Table of minimum direct gap, lattice parameter a and effective hole mass for crystals with the rutile structure

The table below lists minimum direct gap, lattice parameter a and effective hole mass for 6 crystals with the rutile structure, calculated with PBE in GPAW 26.7.0.

| crystal | minimum direct gap (eV) | a (Å) | hole mass (mₑ) |
|---|---|---|---|
| MgH2 | 4.6 | 4.50 | 1.00 |
| CaBr2 | 4.4 | 6.87 | 1.77 |
| MnF2 | 2.2 | 4.96 | 2.02 |
| CoF2 | 0.7 | 4.72 | 4.04 |
| MgF2 | 6.8 | 4.70 | 3.11 |
| TiO2 | 1.9 | 4.65 | 3.38 |

The data show no consistent pattern between minimum direct gap and lattice parameter a. CaBr2 has the largest lattice parameter a, 6.87 Å, and MgH2 the smallest, 4.50 Å.